This report covers 9 films with (10-10) faces. For each of them I calculated the work function and surface energy with PBEsol in Quantum ESPRESSO, and the table gives the values.

\begin{tabular}{lrrrr}
\hline
crystal & crystal structure & film & work function (eV) & surface energy (J/m²) \\
\hline
NiCuSb2(10-10) & P-3m1 & 7.0 Å & 4.712 & 0.84 \\
CoAg(10-10) & NiAs type & 9.2 Å & 4.797 & 0.99 \\
Al2Cu(10-10) & CdI2 type & 9.8 Å & 4.208 & 1.23 \\
ZnGeN2(10-10) & R-3m & 5.1 Å & 5.361 & 1.39 \\
Pd2Ge(10-10) & P-62m & 5.8 Å & 4.768 & 1.59 \\
TiMoN2(10-10) & P-3m1 & 9.8 Å & 4.293 & 2.23 \\
ZrRu2(10-10) & P6\_3/mmc & 13.3 Å & 3.936 & 2.76 \\
TaNb2N3(10-10) & R32 & 5.9 Å & 4.135 & 3.25 \\
Zr2NbC2N(10-10) & P-3m1 & 5.6 Å & 3.811 & 3.56 \\
\hline
\end{tabular}

Among these results, Zr2NbC2N(10-10) has the smallest work function (3.811 eV) and ZnGeN2(10-10) the largest work function (5.361 eV). On the whole, a smaller work function is mostly found in the crystals whose surface energy is higher. I note an exception in ZnGeN2(10-10) compared with NiCuSb2(10-10): its surface energy is higher (1.39 J/m² versus 0.84 J/m²), while its work function is larger (5.361 eV versus 4.712 eV).